Calculated here with PBEsol in Quantum ESPRESSO: volume per atom and band gap of 6 crystals that contain sodium, one row per crystal.

| crystal | structure | volume per atom (Å³) | band gap (eV) |
|---|---|---|---|
| NaLiGa2Te4 | I-42m | 31.486 | 0.44 |
| Na4I3Cl | Pm-3m | 30.681 | 3.79 |
| Na6ZnSe4 | P6_3mc | 24.055 | 1.61 |
| Na3In2F5 | I4/mmm | 15.168 | 1.65 |
| BaNa6Sb | R-3m | 36.168 | 0.00 |
| Na2LiN3O6 | Imm2 | 12.299 | 2.15 |

Na4I3Cl has the largest band gap of the set, 3.79 eV, while the smallest band gap is that of BaNa6Sb, 0.00 eV. Sorting by volume per atom roughly reverses the order by band gap, with a larger volume per atom usually meaning a smaller band gap. An exception is Na4I3Cl against Na3In2F5. Its volume per atom is larger (30.681 Å³ against 15.168 Å³), yet its band gap is larger (3.79 eV against 1.65 eV).